### Crystals of four elements: band gaps

With HSE06 in the unnamed code, we calculate the band gaps of 14 crystals of four elements and list them below. The calculations start from crystal structures that PBEsol has already relaxed. The mean atomic mass does not come from the calculations. It follows from the formula.

| crystal | structure | mean atomic mass (u) | band gap (eV) |
|---|---|---|---|
| Pb2BiAsO6 | P4/mmm | 79.4 | 0.0 |
| ZrHfTi2O8 | Amm2 | 41.1 | 3.9 |
| SrCaPI | Pmm2 | 71.4 | 1.5 |
| TaNbRuN3 | Amm2 | 69.5 | 0.0 |
| MgCd2HgTe4 | I-4 | 120.0 | 1.6 |
| LiCrSO | P3m1 | 26.7 | 2.4 |
| SrCaTi2O6 | I-42m | 31.9 | 3.8 |
| VPb2AsO6 | P4/mmm | 63.6 | 0.0 |
| SrZrAl2O6 | I-42m | 32.9 | 4.3 |
| K2TaBiO6 | Fm-3m | 56.4 | 2.1 |
| Ba2VAsO6 | Amm2 | 49.7 | 0.0 |
| NaLaSn2O6 | P4/mmm | 49.5 | 3.3 |
| Cr4InAuSe8 | F-43m | 82.3 | 0.2 |
| SrHfAl2O6 | I-42m | 41.6 | 4.8 |

Where the mean atomic mass is higher, the band gap tends to be smaller. MgCd2HgTe4 and VPb2AsO6 break the tendency. The mean atomic mass is higher for MgCd2HgTe4 (120.0 u, against 63.6 u), while the band gap is larger for MgCd2HgTe4 (1.6 eV, against 0.0 eV).

We cannot tell from such calculations whether every crystal here can be made. A few of them exist only on paper.